Indium-doped crystals: substitution energy and change in volume per atom

The table below gives the substitution energy and change in volume per atom of 8 indium-doped crystals, which I calculated with HSE06 in the unnamed code.

| crystal | crystal structure | defect | substitution energy (eV) | change in volume (%) |
|---|---|---|---|---|
| Ag4SnBi | F-43m | In-doped, cell of 24 atoms | -0.1 | -1.3 |
| Mo3Sn | Pm-3n | In-doped, cell of 32 atoms | 0.4 | -0.1 |
| RhSn2 | I4/mcm | In-doped, cell of 24 atoms | -0.1 | 0.0 |
| IrSn2 | fluorite | In-doped, cell of 24 atoms | 0.1 | 0.2 |
| TaC | rock salt | In-doped, cell of 54 atoms | 5.1 | 0.7 |
| Mo3Ge | Pm-3n | In-doped, cell of 32 atoms | 1.4 | 1.2 |
| SiS2 | I-42d | In-doped, cell of 48 atoms | 2.3 | 1.7 |
| NiSi | P2_13 | In-doped, cell of 32 atoms | 0.7 | 2.4 |

The change in volume per atom ranges from -1.3 % for In-doped Ag4SnBi to 2.4 % for In-doped NiSi. Crystals with a larger change in volume per atom mostly have a higher substitution energy as well. In-doped NiSi and In-doped TaC go against this: In-doped NiSi has the larger change in volume per atom of the two (2.4 % against 0.7 %), yet its substitution energy is lower (0.7 eV against 5.1 eV). Each defect is neutral, and its energy assumes that atoms are exchanged with the pure elements.